# Films that contain tellurium: calculated work function, band gap and mean nearest-neighbour distance

Using VASP with PBEsol, work function, band gap and mean nearest-neighbour distance were calculated for 10 films that contain tellurium. The table gives the results.

```
crystal	crystal structure	film	work function (eV)	band gap (eV)	mean nearest-neighbour distance (Å)
PdTe2(11-20)	CdI2 type	6.1 Å	4.853	0.00	2.620
FeTe2(001)	Pnnm	3.8 Å	4.549	0.00	2.388
TaNbTe8(100)	P422	19.4 Å	4.767	0.00	2.869
InTe(001)	rock salt	12.3 Å	4.373	0.00	3.017
Re2Te3S(001)	–	13 Å, S at the surface	4.970	0.00	2.508
Pd2TeSe3(100)	P2_1	12.6 Å	4.718	0.00	2.528
CrPtTe2(11-20)	P-3m1	6.2 Å	4.578	0.00	2.657
LaTe(001)	rock salt	9.6 Å	2.784	0.00	3.109
ZrGeTe(100)	P4/nmm	3.9 Å	4.474	0.00	2.701
Bi4Te2Se(11-20)	R-3m	4.4 Å	3.911	0.00	2.893
```

Broadly, where the mean nearest-neighbour distance is larger, the work function is smaller. Not every pair fits. PdTe2(11-20) has 2.620 Å for the mean nearest-neighbour distance and FeTe2(001) has 2.388 Å, but the work function of PdTe2(11-20) (4.853 eV) is larger than that of FeTe2(001) (4.549 eV). Between FeTe2(001) (2.388 Å) and LaTe(001) (3.109 Å) lies the whole spread of mean nearest-neighbour distance in this table.